**Shear modulus, transverse speed of sound and volume per atom across crystals with the rock-salt structure that contain sulfur**

What follows is a table of 9 crystals with the rock-salt structure that contain sulfur. The shear modulus, transverse speed of sound and volume per atom in it were calculated at the MACE-MPA-0 level with MACE.

\begin{tabular}{lrrr}
\hline
crystal & shear modulus (GPa) & transverse speed of sound (km/s) & volume per atom (Å³) \\
\hline
GdS & 46 & 2.6 & 22.19 \\
NdS & 38 & 2.5 & 23.81 \\
CdS & 31 & 2.3 & 20.87 \\
ScS & 62 & 4.1 & 17.61 \\
LaS & 39 & 2.7 & 25.38 \\
NiS & 54 & 3.1 & 13.31 \\
AuS & 25 & 1.5 & 18.31 \\
CeS & 44 & 2.7 & 23.11 \\
YS & 48 & 3.2 & 21.25 \\
\hline
\end{tabular}

The highest transverse speed of sound in the table belongs to ScS (4.1 km/s). The lowest belongs to AuS (1.5 km/s). As a rough rule, crystals with a higher shear modulus here also tend to have a higher transverse speed of sound, though not in every case. Compare GdS with LaS. Although GdS has the higher shear modulus, 46 GPa against 39 GPa, its transverse speed of sound of 2.6 km/s is lower than that of LaS, 2.7 km/s. Take ScS 4.1 km/s, YS 3.2 km/s, LaS 2.7 km/s. Only one element changes, moving down the periodic table, and the transverse speed of sound goes down at each step.